Longitudinal speed of sound and Young's modulus for a set of crystals of two elements

For this exercise we took 13 crystals of two elements and calculated their longitudinal speed of sound and Young's modulus with PET-MAD-S 1.6+D3(BJ), using UPET. The results are in the table.

```
crystal,structure,longitudinal speed of sound (km/s),Young's modulus (GPa)
BN,wurtzite,15.8,850.43
GeC,zinc blende,8.1,358.74
GeC,P6_3mc,8.0,355.98
GeC,wurtzite,8.0,349.85
GaP,wurtzite,6.0,127.14
ZnO,wurtzite,5.9,110.15
CaS,rock salt,6.7,104.35
AlAs,zinc blende,5.7,100.90
BeTe,wurtzite,4.6,91.55
MgTe,rock salt,4.3,79.55
GaSb,wurtzite,4.1,78.44
InAs,wurtzite,4.1,68.39
HgS,zinc blende,3.1,29.58
```

- The highest longitudinal speed of sound in the table belonged to BN, with 15.8 km/s, and the lowest to HgS, with 3.1 km/s.
- When we sorted the crystals by longitudinal speed of sound, the Young's modulus mostly rose along with it: where the longitudinal speed of sound was higher, the Young's modulus was usually higher too.
- The trend breaks for CaS and GaP. Although the longitudinal speed of sound of CaS is higher (6.7 km/s, compared with 6.0 km/s for GaP), the Young's modulus of CaS is lower (104.35 GPa, compared with 127.14 GPa).